Computed surface energy, mean nearest-neighbour distance and work function of selected films with (001) faces

The table below lists the surface energy, mean nearest-neighbour distance and work function of 12 films with (001) faces, as calculated with r2SCAN+rVV10 in the unnamed code.

```
crystal        crystal structure    film  surface energy (J/m²)  mean nearest-neighbour distance (Å)  work function (eV)
Hf2Cd(001)                I4/mmm   6.9 Å                   3.01                                 3.07                 4.3
ZrAg(001)                 P4/nmm  13.1 Å                   2.68                                 2.88                 4.1
ZrRuP(001)                  Pnma   3.6 Å                   2.43                                 2.41                 3.3
NiSi(001)                   Pnma  11.0 Å                   2.32                                 2.26                 4.5
Cu(001)                      fcc  14.3 Å                   2.06                                 2.50                 4.6
YP5(001)                  P2_1/m  15.5 Å                   1.74                                 2.29                 3.9
NiPdSiGe(001)             P2_1/m   6.0 Å                   1.63                                 2.34                 4.6
SbO2(001)                   C2/c  11.8 Å                   1.59                                 1.96                 5.3
Ga4Ni3(001)                 C2/m   4.6 Å                   1.49                                 2.37                 4.5
NiSn(001)                   Pnma   8.7 Å                   1.42                                 2.52                 4.4
Sr2FeO3(001)                Immm  12.4 Å                   0.87                                 2.16                 1.4
ThSb(001)              rock salt  12.6 Å                   0.82                                 3.15                 3.5
```

The values of the mean nearest-neighbour distance and of the work function appear largely unrelated in the present selection. Among the crystals listed, SbO2(001) has the largest work function, at 5.3 eV, and Sr2FeO3(001) the smallest, at 1.4 eV.